The table below lists the density and volume per atom of 13 crystals that contain carbon, calculated with PBE in VASP 6.6.1. The column with the mean atomic mass is derived from the formula, not from the calculated results.

| crystal | structure | mean atomic mass (u) | density (g/cm³) | volume per atom (Å³) |
|---|---|---|---|---|
| WC | P6_3mc | 97.93 | 13.4 | 12.2 |
| Ir2C3 | R-3c | 84.09 | 12.5 | 11.2 |
| Hf4C3 | P6/mmm | 107.14 | 11.0 | 16.2 |
| PtC3 | P4/mmm | 57.78 | 10.0 | 9.6 |
| ZrMo2C2 | P4/nmm | 61.43 | 7.9 | 13.0 |
| NbC2 | I4/mmm | 38.98 | 6.7 | 9.7 |
| Nb4C | F-43m | 76.73 | 6.2 | 20.6 |
| ZnC | rock salt | 38.70 | 6.0 | 10.6 |
| Zn2C3 | P-3m1 | 33.36 | 5.9 | 9.5 |
| ZrTi3C4 | I4/mmm | 35.36 | 5.4 | 11.0 |
| V2AlC | P-3m1 | 35.22 | 4.8 | 12.2 |
| SiC7 | P1 | 14.02 | 3.4 | 6.9 |
| B5C2 | P6/mmm | 11.15 | 1.9 | 10.0 |

Where a crystal has a larger volume per atom than another, its mean atomic mass is in most cases higher as well. An exception is found for V2AlC and PtC3: V2AlC has the larger volume per atom of the two (12.2 Å³ against 9.6 Å³), yet its mean atomic mass is lower (35.22 u against 57.78 u). In terms of volume per atom, Nb4C comes out on top with 20.6 Å³, and SiC7 at the bottom with 6.9 Å³. Although the volume per atom is nearly equal for Ir2C3 (11.2 Å³) and ZrTi3C4 (11.0 Å³), their mean atomic mass differs clearly: 84.09 u against 35.36 u.